**Crystals that contain silicon: computed formation energy, density of states near the Fermi level, density and mean nearest-neighbour distance**

The following table holds the formation energy, density of states near the Fermi level, density and mean nearest-neighbour distance of 18 crystals that contain silicon. All values come from calculations with PBE in CP2K.

| crystal | structure | formation energy (eV/atom) | DOS within 0.2 eV of the Fermi level (states/eV per atom) | density (g/cm³) | mean nearest-neighbour distance (Å) |
|---|---|---|---|---|---|
| MgSiP2 | R-3m | -0.1905 | 0.4 | 2.79 | 2.51 |
| Si5Ge2C3 | Imm2 | 0.5408 | 0.2 | 3.57 | 2.04 |
| HfSi4Ge5 | Cm | 0.1749 | 0.1 | 4.60 | 2.44 |
| FeCoSi4 | R-3m | -0.2762 | 0.6 | 4.86 | 2.33 |
| Co2PdSi6 | P-3m1 | -0.3120 | 0.2 | 5.20 | 2.31 |
| CoRu2Si6 | P-3m1 | -0.2705 | 0.4 | 5.51 | 2.37 |
| ZrMoSi2 | R-3m | -0.2643 | 0.7 | 5.79 | 2.56 |
| TiPtSi4 | R-3m | -0.3503 | 0.4 | 6.08 | 2.50 |
| ZrMoSi3Ge | Amm2 | -0.3300 | 0.4 | 6.12 | 2.72 |
| Ti4PtSi3 | Pm | -0.7355 | 0.8 | 6.22 | 2.51 |
| NbNiSi2 | I-4m2 | -0.3839 | 0.4 | 6.32 | 2.52 |
| Ti2TaNbSi4 | Pmmm | -0.3912 | 0.5 | 6.50 | 2.58 |
| VWSi4 | P4/mmm | -0.4074 | 0.3 | 7.27 | 2.56 |
| LiHg2Si2 | P4/mbm | 0.2171 | 0.4 | 7.67 | 2.60 |
| CoIr2Si6 | I4/mmm | -0.3975 | 0.4 | 7.69 | 2.40 |
| Ni3PtSi4 | Amm2 | -0.4346 | 0.3 | 7.99 | 2.36 |
| Hf2SiGe | Pmmm | -0.4677 | 0.4 | 10.31 | 2.72 |
| Ta2SiC | R-3m | -0.4184 | 0.6 | 11.88 | 2.32 |

The density and the formation energy tend to run in opposite directions: where the density is higher, the formation energy is usually lower. A comparison of LiHg2Si2 and Co2PdSi6 runs against this tendency. LiHg2Si2 has the higher density of the two (7.67 g/cm³ against 5.20 g/cm³), while its formation energy (0.2171 eV/atom) is higher than that of Co2PdSi6 (-0.3120 eV/atom).